## Calculated density of states near the Fermi level and work function for films with (10-10) faces

For 9 films with (10-10) faces, the density of states near the Fermi level and work function were calculated with PW91 using SIESTA, and the results are collected in the table below. Prior to these calculations, all structures had been relaxed using PBEsol.

```
crystal,crystal structure,film,DOS within 0.2 eV of the Fermi level (states/eV per atom),work function (eV)
PdSe(10-10),NiAs type,6.6 Å,0.48,5.23
NiPd(10-10),R-3m,4.6 Å,1.60,4.84
Ru(10-10),hcp,11.6 Å,1.16,4.65
TiCrSb2(10-10),P-3m1,14.0 Å,0.55,4.59
VP(10-10),NiAs type,10.7 Å,0.88,4.58
TaCrC2(10-10),R-3m,4.4 Å,0.44,3.89
ZrTi2N3(10-10),P-3m1,10.6 Å,0.47,3.51
Ti2CN(10-10),R-3m,3.5 Å,0.36,3.04
ScCuSi(10-10),P-62m,5.5 Å,0.46,2.90
```

On balance, a larger work function goes with a higher density of states near the Fermi level in this set. One departure from the trend involves PdSe(10-10) and Ru(10-10). The work function is 5.23 eV for PdSe(10-10) and 4.65 eV for Ru(10-10), whereas the density of states near the Fermi level is 0.48 states/eV per atom and 1.16 states/eV per atom respectively, so the density of states near the Fermi level of PdSe(10-10) is lower despite its larger work function. Ru(10-10) and TiCrSb2(10-10) are practically level in work function, with 4.65 eV and 4.59 eV, yet their density of states near the Fermi level differs clearly, being 1.16 states/eV per atom for the former and 0.55 states/eV per atom for the latter.